### Net spin moment per atom, formation energy and lattice parameter a of crystals with the cubic perovskite structure

Below, the table shows the net spin moment per atom, formation energy and lattice parameter a of 12 crystals with the cubic perovskite structure, as we calculate them with PBEsol in VASP. Unlike the other columns, the mean atomic mass is not a calculated result but follows from the formula.

| crystal | net moment per atom (μB) | formation energy (eV/atom) | a (Å) | mean atomic mass (u) |
|---|---|---|---|---|
| EuNbO3 | 1.36 | −2.924 | 4.01 | 59 |
| MnTlF3 | 0.00 | −2.087 | 4.21 | 63 |
| TiVO3 | 0.60 | −1.996 | 3.79 | 29 |
| GaFeO3 | 0.50 | −0.940 | 3.68 | 35 |
| AlCoO3 | 0.16 | −0.907 | 3.61 | 27 |
| CaFeO3 | 0.68 | −2.079 | 3.73 | 29 |
| NdFeO3 | 1.20 | −2.386 | 3.77 | 50 |
| GaCoO3 | 0.27 | −0.718 | 3.64 | 35 |
| PrFeS3 | 0.93 | −1.007 | 4.48 | 59 |
| NiHgF3 | 0.41 | −1.227 | 4.00 | 63 |
| CsMnH3 | 0.00 | 0.122 | 4.11 | 38 |
| PrCrSe3 | 0.00 | −0.847 | 4.80 | 86 |

Most crystals follow one pattern here: the larger the lattice parameter a, the higher the mean atomic mass. Compared with GaFeO3, TiVO3 goes against the trend. It has a larger lattice parameter a, 3.79 Å instead of 3.68 Å, and still its mean atomic mass of 29 u is lower than the 35 u of GaFeO3. We find a further exception in CaFeO3 and GaCoO3. Although CaFeO3 has the larger lattice parameter a (3.73 Å for CaFeO3, 3.64 Å for GaCoO3), its mean atomic mass of 29 u is lower than the 35 u of GaCoO3. Of all the crystals here, PrCrSe3 shows the largest lattice parameter a, at 4.80 Å, while AlCoO3 shows the smallest lattice parameter a, at 3.61 Å.